## Calculated minimum direct gap and electronic permittivity for crystals of two elements

Calculated minimum direct gap and electronic permittivity are given for 6 crystals of two elements. The calculations were done with PW91 in VASP 6.6.1. For the structures, an earlier relaxation with PBE was used.

| crystal | minimum direct gap (eV) | electronic relative permittivity |
|---|---|---|
| GaN (wurtzite) | 1.7 | 5.95 |
| SrF2 (fluorite) | 6.9 | 2.22 |
| AlN (wurtzite) | 4.0 | 4.52 |
| CdF2 (fluorite) | 3.5 | 2.81 |
| BaF2 (fluorite) | 6.8 | 2.32 |
| PbF2 (fluorite) | 4.5 | 3.22 |

A tendency is seen between electronic permittivity and minimum direct gap. Where the electronic permittivity is higher, the minimum direct gap is mostly smaller. One exception is AlN compared with CdF2: AlN has the higher electronic permittivity of the two (4.52 against 2.81), yet its minimum direct gap is larger (4.0 eV against 3.5 eV). The minimum direct gap ranges from 1.7 eV for GaN to 6.9 eV for SrF2.